### The mean nearest-neighbour distance and surface energy of films that contain palladium

Below are 9 films that contain palladium with their mean nearest-neighbour distance and surface energy. Every value comes from a MACE-MPA-0 calculation in MACE.

```
crystal         crystal structure    film  mean nearest-neighbour distance (Å)  surface energy (J/m²)
PdPt(110)                  P4/mmm  13.6 Å                                 2.76                  1.915
PdSi(001)                  P4/nmm  20.1 Å                                 2.46                  1.215
AlPd8(001)                 I4/mmm   7.7 Å                                 2.69                  1.553
Pd2BiSb(11-20)              P-6m2   4.2 Å                                 2.65                  0.555
TiPdSi2(100)               Pmn2_1   3.9 Å                                 2.47                  1.249
PdPtW(100)                   Imm2   5.5 Å                                 2.59                  2.476
Co3Pd(100)                   Imm2   3.9 Å                                 2.39                  2.114
Ni4Pd(10-11)                 R-3m   6.6 Å                                 2.43                  2.201
PdPtSiGe(010)              Pmc2_1  18.5 Å                                 2.43                  1.530
```

For these crystals, the surface energy and the mean nearest-neighbour distance appear unrelated. The largest mean nearest-neighbour distance belongs to PdPt(110) (2.76 Å), the smallest mean nearest-neighbour distance to Co3Pd(100) (2.39 Å).